Tabulated are calculated minimum direct gaps (HSEsol, VASP) for 12 crystals of space group F-43m. The underlying crystal structures were obtained by relaxation with PBEsol. The mean atomic mass requires no calculation beyond the formula.

```
crystal    minimum direct gap (eV)  mean atomic mass (u)
CsKPtF6                       4.96                    53
CsKPdF6                       4.49                    44
SnSiO4                        4.85                    35
MgFePbH6                      2.48                    33
Mg4ZrSnO8                     4.22                    31
HfSi5N8                       4.63                    31
ZrSiO4                        6.51                    31
Mg4TiSnO8                     4.66                    28
SiGeO4                        6.24                    27
Si5SnN8                       4.67                    27
MgZnAl4O8                     6.22                    23
CaMgFeH6                      3.93                    14
```

The minimum direct gap appears unrelated to the mean atomic mass within this set. Averaged over the 6 crystals that contain oxygen, the minimum direct gap is 5.45 eV. The remaining crystals average 4.19 eV. The minimum direct gap is largest for ZrSiO4, at 6.51 eV, and smallest for MgFePbH6, at 2.48 eV.